Calculated formation energy and shear modulus for a set of crystals that contain strontium

For 11 crystals that contain strontium, the formation energy and shear modulus listed in the table are results of calculations carried out with MACE 0.3.16 at the MACE-MPA-0 level.

| crystal | formation energy (eV/atom) | shear modulus (GPa) |
|---|---|---|
| SrYCo4C4 (F222) | -0.097 | 60.73 |
| SrCaZr2Nb4O16 (C2) | -3.037 | 47.20 |
| BaSr2Nb3O9 (P4/mmm) | -2.914 | 73.62 |
| SrHfS3 (cubic perovskite) | -1.694 | 37.54 |
| SrMnIn2 (I4/mmm) | -0.005 | 17.01 |
| BaSr2Ta3O9 (P4/mmm) | -3.009 | 71.88 |
| BaSr2O3 (Cmcm) | -2.699 | 35.92 |
| SrO (P6_3/mmc) | -2.812 | 28.94 |
| Ba2SrCaTi4O12 (I4/mmm) | -3.234 | 98.43 |
| Sr3Al2O6 (I4/mmm) | -3.039 | 70.14 |
| SrMgTi2O6 (Fm-3m) | -2.971 | 95.84 |

The formation energy spans the range from -3.234 eV/atom for Ba2SrCaTi4O12 to -0.005 eV/atom for SrMnIn2. The data suggest that the shear modulus is generally lower in crystals whose formation energy is higher. One departure from the trend concerns SrYCo4C4 and SrO. Although the formation energy of SrYCo4C4 is higher, at -0.097 eV/atom compared with -2.812 eV/atom, its shear modulus is higher, 60.73 GPa against 28.94 GPa. Likewise, BaSr2Nb3O9 has a higher formation energy than SrCaZr2Nb4O16, with -2.914 eV/atom against -3.037 eV/atom, but its shear modulus of 73.62 GPa is nonetheless higher than that of SrCaZr2Nb4O16, which is 47.20 GPa. For the 8 crystals that contain oxygen, the mean formation energy comes to -2.964 eV/atom, and for the remaining crystals to -0.599 eV/atom.